The following 8 crystals that contain copper are shown with mean nearest-neighbour distance and Fermi velocity. The calculations used GAM and were run in VASP 6.6.1.

```
crystal            mean nearest-neighbour distance (Å)  mean Fermi velocity (×10⁵ m/s)
Ti2CuRu (P4/mmm)                                2.6749                           2.811
CuRuMo2 (Cmmm)                                  2.6997                           4.297
AlCuPt2 (I4/mmm)                                2.6579                          10.245
AlCuPd2 (I4/mmm)                                2.6532                           7.329
Nb2CuRu (Cmmm)                                  2.7656                           4.030
AlCuRu2 (Heusler)                               2.5889                           3.321
TiCu (P4/nmm)                                   2.6297                           3.631
Ta2CuRu (Cmmm)                                  2.7549                           4.233
```

Knowing the Fermi velocity of a crystal here says little about its mean nearest-neighbour distance. The table can be split by whether the crystals contain ruthenium. The 5 that do have a mean Fermi velocity of 3.738 ×10⁵ m/s. The others have a mean of 7.068 ×10⁵ m/s. At 10.245 ×10⁵ m/s, the Fermi velocity of AlCuPt2 is the highest here. The Fermi velocity of Ti2CuRu, 2.811 ×10⁵ m/s, is the lowest.